### A survey of shear modulus and volume per atom in crystals that contain sulfur

The table summarizes r2SCAN results from the unnamed code for the shear modulus and volume per atom of 8 crystals that contain sulfur.

```
crystal            shear modulus (GPa)  volume per atom (Å³)
Pb2SeS (P4/mmm)                  30.70                 28.10
MgCdS2 (P-4m2)                   18.93                 23.98
Mg3CdS4 (P-43m)                  20.05                 23.32
MgS (zinc blende)                21.22                 22.69
Lu2SeS (P4/mmm)                  40.36                 20.67
In2Ag2S3O (Pm)                   23.01                 20.34
Lu4SeS3 (Pm-3m)                  44.55                 19.97
ZnS (rock salt)                  54.23                 16.21
```

Broadly, crystals with a higher shear modulus tend to have a smaller volume per atom. Not every crystal follows this pattern. Compare Pb2SeS and Mg3CdS4, whose shear modulus values are 30.70 GPa and 20.05 GPa, respectively. Although the shear modulus of Pb2SeS is higher, its volume per atom (28.10 Å³) is larger than that of Mg3CdS4 (23.32 Å³).